# On the lattice parameter c and lattice thermal conductivity at 300 K of crystals of space group Pmn2_1

The table below lists the lattice parameter c and lattice thermal conductivity at 300 K of 6 crystals of space group Pmn2_1. All values were calculated with PET-OMAD-S using UPET 0.3.1.

```
crystal	c (Å)	lattice thermal conductivity at 300 K (W/(m K))
B2PN	4.694	88.19
InAlN2	5.297	58.50
ZnBeSe2	5.379	17.28
Al2PN	5.511	29.70
ZnHgSe2	5.883	1.16
InAlSb2	7.339	7.96
```

The values of the lattice thermal conductivity at 300 K extend from 1.16 W/(m K), obtained for ZnHgSe2, up to 88.19 W/(m K), obtained for B2PN. In general, a larger lattice parameter c is accompanied by a lower lattice thermal conductivity at 300 K, although the relation is not strict. The tendency does not hold for Al2PN and ZnBeSe2. Here Al2PN has the larger lattice parameter c (5.511 Å, against 5.379 Å for ZnBeSe2), but its lattice thermal conductivity at 300 K, 29.70 W/(m K), is higher than the 17.28 W/(m K) found for ZnBeSe2.